Calculated bulk modulus, shear modulus and Poisson's ratio for crystals that contain tantalum

Below are bulk modulus, shear modulus and Poisson's ratio for 11 crystals that contain tantalum. They come from calculations with PBEsol, carried out in the unnamed code.

| crystal | structure | bulk modulus (GPa) | shear modulus (GPa) | Poisson's ratio |
|---|---|---|---|---|
| HfTaCu2 | P-6m2 | 144 | 38.29 | 0.378 |
| TiTaAl2 | Pmmm | 143 | 71.28 | 0.286 |
| MgHfTa2O8 | P2 | 172 | 74.99 | 0.310 |
| ScTaMnCo | P4mm | 176 | 76.21 | 0.311 |
| TaMo2 | I4/mmm | 259 | 116.58 | 0.304 |
| TaWMo2 | F-43m | 274 | 120.26 | 0.308 |
| Ta2WMoP4 | Pmm2 | 230 | 141.07 | 0.246 |
| Ti2TaNbN4 | Cmmm | 323 | 183.74 | 0.261 |
| Hf3TaC4 | Pm-3m | 274 | 212.06 | 0.193 |
| TaNbN2 | Pbcm | 352 | 220.17 | 0.241 |
| TiTaNbC3 | I4mm | 312 | 223.65 | 0.210 |

In most pairs of crystals, the one with the higher Poisson's ratio has the lower shear modulus. For ScTaMnCo and TiTaAl2 the order is different: ScTaMnCo has the higher Poisson's ratio (0.311 versus 0.286), while its shear modulus (76.21 GPa) is higher than that of TiTaAl2 (71.28 GPa).